For this screening we calculated the minimum direct gaps of 13 crystals of space group Immm that contain oxygen using PBE as implemented in GPAW, and the results are collected in the table. Before these calculations, all structures had been relaxed with PBEsol. The mean atomic mass listed for each crystal is fixed by its formula and is not an outcome of the calculations.

```
crystal    minimum direct gap (eV)  mean atomic mass (u)
K2TiO3                         1.5                  29.0
Si2GeSnO8                      2.5                  31.3
Hf2GeSnO8                      2.1                  56.4
SiGe2SnO8                      2.0                  35.0
SiGeSn2O8                      1.5                  38.8
Zr2HfTiO8                      2.7                  44.7
SiGe3O8                        2.3                  31.2
Hf3TiO8                        2.7                  59.3
Hf3SnO8                        2.6                  65.2
Zr2HfO6                        3.7                  50.8
Si3SnO8                        3.3                  27.6
Na2TiO3                        1.9                  23.6
Mg3Zn2O5                       3.0                  28.4
```

Across this set, knowing the mean atomic mass of a crystal says little about its minimum direct gap.